Computed volume per atom, Young's modulus and density of crystals of space group Cm

I calculated the volume per atom, Young's modulus and density of 12 crystals of space group Cm with PET-OMAD-S+D3(BJ) in UPET 0.3.1. The results are in the table. Unlike the other columns, the mean atomic mass follows directly from the formula.

| crystal | mean atomic mass (u) | volume per atom (Å³) | Young's modulus (GPa) | density (g/cm³) |
|---|---|---|---|---|
| Sc2AlInN4 | 36 | 10.56 | 333 | 5.656 |
| Ga2In2SbAsP2 | 78 | 24.59 | 72 | 5.298 |
| Na2Li2VInO6 | 27 | 13.76 | 35 | 3.235 |
| AlGaIn3As5 | 82 | 25.13 | 73 | 5.391 |
| Al5InP6 | 36 | 20.66 | 102 | 2.918 |
| Sc2AlGaInN5 | 37 | 10.38 | 312 | 5.944 |
| Mg2ZnSi3N6 | 24 | 10.49 | 215 | 3.723 |
| YSc5GaN7 | 34 | 11.12 | 337 | 5.136 |
| Al3GaIn2As3P3 | 58 | 22.53 | 88 | 4.288 |
| WMoTe2S2 | 100 | 19.29 | 129 | 8.594 |
| Sc2Al3GaN6 | 27 | 9.33 | 419 | 4.817 |
| Al3Se2S | 45 | 22.34 | 55 | 3.357 |

Crystals with a larger volume per atom mostly have a lower Young's modulus, though not without exceptions. An exception is Al3GaIn2As3P3: its volume per atom is larger than that of Na2Li2VInO6 (22.53 Å³ against 13.76 Å³), yet its Young's modulus is higher (88 GPa against 35 GPa). The Young's modulus ranges from 35 GPa for Na2Li2VInO6 to 419 GPa for Sc2Al3GaN6.